### Point defects in crystals that contain molybdenum: maximum shift of a host atom and maximum gap near the Fermi level

We calculate the maximum shift of a host atom and maximum gap near the Fermi level of 10 point defects in crystals that contain molybdenum with rVV10 in the unnamed code and collect the values in the table below.

| crystal | crystal structure | defect | max. shift of a host atom (Å) | max. gap near the Fermi level (eV) |
|---|---|---|---|---|
| WMoTe2Se2 | P3m1 | Te-on-Se antisite (site 1 of 4), cell of 48 atoms | 0.07 | 0.29 |
| W2Mo2TeS7 | P3m1 | Mo vacancy (site 1 of 2), cell of 35 atoms | 0.35 | 0.34 |
| W2Mo2Se3S5 | P3m1 | S vacancy (site 4 of 5), cell of 35 atoms | 0.05 | 0.23 |
| WMo3Te7Se | P3m1 | Te vacancy (site 1 of 7), cell of 35 atoms | 1.80 | 0.23 |
| W2MoS6 | Cm | W-on-S antisite (site 2 of 6), cell of 36 atoms | 0.15 | 0.24 |
| Mo2Te3Se | P3m1 | Se-on-Te antisite (site 1 of 3), cell of 24 atoms | 0.04 | 0.52 |
| W2Mo2Se5S3 | P3m1 | Se vacancy (site 1 of 5), cell of 35 atoms | 0.06 | 0.36 |
| MoTeSe | P-6m2 | Cu interstitial, cell of 25 atoms | 0.22 | 0.47 |
| Mo2SBr2 | Cmcm | O interstitial, cell of 31 atoms | 1.12 | 0.57 |
| WMoO6 | Pm | O vacancy (site 6 of 6), cell of 31 atoms | 0.51 | 0.79 |

The mean maximum gap near the Fermi level is 0.35 eV for the 7 crystals that contain tungsten and 0.52 eV for all others. The maximum shift of a host atom and the maximum gap near the Fermi level show no clear relation in this table.